We report the minimum direct gap, formation energy and mean nearest-neighbour distance of 17 crystals of space group Cm. All values were obtained from AM05 calculations performed with SIESTA.

```
crystal,minimum direct gap (eV),formation energy (eV/atom),mean nearest-neighbour distance (Å)
Sr4IBr7,4.3,-2.233,3.074
Pb4IBr7,2.7,-0.976,3.061
Ca4IBr7,4.0,-2.108,2.912
Mg4IBr7,2.8,-1.461,2.680
AlGa2Sb3,0.2,-0.124,2.668
Cd3TeSeS,0.6,-0.498,2.615
Al6GaSbAs6,1.2,-0.353,2.485
GaIn2AsP2,0.2,-0.231,2.483
Si5Ge7,0.4,0.016,2.399
Ga2AsP,1.1,-0.370,2.398
Zn2CdHgS4,1.0,-0.560,2.393
Al2In3BP6,0.6,-0.181,2.296
Sc2AlInN4,1.6,-1.332,2.159
BaSrTi2O6,2.4,-3.296,2.056
Zr2HfGeO8,3.6,-2.936,1.992
MgZnO2,1.9,-2.013,1.980
Al2In3BN6,1.1,-0.487,1.853
```

Among the crystals considered, Si5Ge7 has the highest formation energy (0.016 eV/atom), while BaSrTi2O6 has the lowest (-3.296 eV/atom). The data indicate an inverse tendency: where the minimum direct gap is larger, the formation energy is mostly lower. A counterexample is given by Ca4IBr7 and BaSrTi2O6. With a minimum direct gap of 4.0 eV, Ca4IBr7 exceeds BaSrTi2O6 (2.4 eV) in this respect, but its formation energy, -2.108 eV/atom, is higher than the -3.296 eV/atom found for BaSrTi2O6. Separating the 3 crystals that contain oxygen from the rest gives mean formation energy values of -2.748 eV/atom and -0.778 eV/atom, respectively. Substitution down a single group, as in Mg4IBr7 -1.461 eV/atom, Ca4IBr7 -2.108 eV/atom, Sr4IBr7 -2.233 eV/atom, lowers the formation energy at each step.